For 7 crystals of three elements I calculated the mean nearest-neighbour distance, linear thermal expansion coefficient at 300 K and transverse speed of sound with PET-OMAD-S, using UPET, and collected the results in the table below.

```
crystal  structure  mean nearest-neighbour distance (Å)  linear thermal expansion at 300 K (×10⁻⁶/K)  transverse speed of sound (km/s)
La2AsP      P4/mmm                                 3.04                                            6                               1.7
ZnBeTe2      P-4m2                                 2.50                                            9                               2.4
Al3InP4         Pm                                 2.38                                            4                               3.5
CaTiO3         R-3                                 1.96                                            8                               4.0
MoSiGe        I4mm                                 2.62                                            8                               4.3
TiSiC2        P3m1                                 1.92                                            2                               4.7
Si2N2O      Cmc2_1                                 1.67                                            1                               5.9
```

On the whole, mean nearest-neighbour distance and transverse speed of sound move in opposite directions here. Where the mean nearest-neighbour distance is larger, the transverse speed of sound is usually lower. MoSiGe and Al3InP4 go against the trend. The mean nearest-neighbour distance is larger for MoSiGe (2.62 Å versus 2.38 Å), but the transverse speed of sound of MoSiGe (4.3 km/s) is higher than that of Al3InP4 (3.5 km/s). In this set, Si2N2O has the highest transverse speed of sound, 5.9 km/s, and La2AsP the lowest, 1.7 km/s.